Below are 8 crystals that contain vanadium with their density and shear modulus, all computed at the SevenNet-l3i5 level using SevenNet 0.13.0. Some of these crystals exist only on paper, and calculations like these cannot tell which ones can be made.

| crystal | density (g/cm³) | shear modulus (GPa) |
|---|---|---|
| TiVO4 (Pc) | 4.3 | 78 |
| TiVC2 (Imma) | 5.3 | 158 |
| HfTiV2Si8 (Amm2) | 5.3 | 60 |
| TiVN2 (P4/mmm) | 5.7 | 85 |
| VCo3Si4 (R3) | 6.1 | 72 |
| HfTi3VN5 (R3m) | 7.5 | 115 |
| ZrHfVN3 (P3m1) | 9.2 | 95 |
| VCo2PtSi2 (P2_1/m) | 9.4 | 60 |

For these crystals, knowing the shear modulus says little about the density. The 3 crystals that contain silicon have a mean shear modulus of 64 GPa, the others 106 GPa.